Crystals that contain nickel: c-axis thermal expansion coefficient at 300 K, shear modulus, transverse speed of sound and Poisson's ratio

For 11 crystals that contain nickel, the table gives the c-axis thermal expansion coefficient at 300 K, shear modulus, transverse speed of sound and Poisson's ratio as calculated with PET-OMAD-S. The calculations were run in UPET 0.3.1.

| crystal | c-axis thermal expansion coefficient at 300 K (×10⁻⁶/K) | shear modulus (GPa) | transverse speed of sound (km/s) | Poisson's ratio |
|---|---|---|---|---|
| Ni3Pb2S2 (R-3m) | 57 | 24.30 | 1.6 | 0.337 |
| NiTe (NiAs type) | 24 | 36.38 | 2.1 | 0.348 |
| NiAs (NiAs type) | 19 | 42.75 | 2.3 | 0.364 |
| TaNi3 (I4/mmm) | 17 | 106.90 | 2.9 | 0.295 |
| NiCuSb2 (P-3m1) | 14 | 40.38 | 2.2 | 0.316 |
| Al3Ni (P-6m2) | 12 | 36.22 | 3.0 | 0.350 |
| NiRu3 (P-6m2) | 10 | 142.87 | 3.5 | 0.288 |
| Co3NiSi4 (R3) | 9 | 109.53 | 4.0 | 0.288 |
| NiIrRu2 (P-6m2) | 9 | 146.28 | 3.2 | 0.292 |
| AlNi (R-3m) | 9 | 60.82 | 3.2 | 0.307 |
| NiRu2Mo (P-6m2) | 8 | 106.55 | 3.1 | 0.328 |

On the whole, the c-axis thermal expansion coefficient at 300 K tends to be smaller where the transverse speed of sound is higher. Compare NiRu3 and NiRu2Mo: the transverse speed of sound is higher for NiRu3 (3.5 km/s, against 3.1 km/s), but the c-axis thermal expansion coefficient at 300 K is larger (10 ×10⁻⁶/K, against 8 ×10⁻⁶/K). Of all the crystals here, Ni3Pb2S2 has the largest c-axis thermal expansion coefficient at 300 K (57 ×10⁻⁶/K), while NiRu2Mo has the smallest (8 ×10⁻⁶/K).